For 13 films with (100) faces that contain sulfur, the mean nearest-neighbour distance and minimum direct gap given here were calculated with HSE06, using the unnamed code.

| crystal | crystal structure | film | mean nearest-neighbour distance (Å) | minimum direct gap (eV) |
|---|---|---|---|---|
| AgSbS(100) | Pnma | 18.5 Å | 2.4555 | 1.2 |
| Mg2CdSeS2(100) | Cmc2_1 | 12.3 Å | 2.4410 | 3.6 |
| Ag2SnSeS2(100) | Cmc2_1 | 12.2 Å | 2.4318 | 1.9 |
| Mg2InCuS4(100) | I-42m | 8.4 Å | 2.3865 | 2.4 |
| Mg2ZnCd2S5(100) | Imm2 | 4.0 Å | 2.3541 | 3.6 |
| AlAgHg2S4(100) | I-42m | 14.4 Å | 2.3384 | 2.1 |
| Ag3AsS4(100) | Pmn2_1 | 15.5 Å | 2.3062 | 2.2 |
| Mg2AlAgS4(100) | I-42m | 11.3 Å | 2.3041 | 2.7 |
| CdAg2SiS4(100) | I-42m | 11.0 Å | 2.2464 | 2.1 |
| Sr2ZnCu2S2O2(100) | I4/mmm | 6.0 Å | 2.2447 | 1.6 |
| Bi2SO2(100) | Pnnm | 3.8 Å | 2.2301 | 2.6 |
| BeAg2SnS4(100) | I-4 | 14.1 Å | 2.2274 | 2.5 |
| Cu2SiS3(100) | Cmc2_1 | 10.8 Å | 2.1625 | 3.1 |

Comparing the minimum direct gap with the mean nearest-neighbour distance across the table reveals no evident trend. A mean minimum direct gap of 3.1 eV is found for the 4 entries that contain magnesium, compared with 2.1 eV for the rest of the table.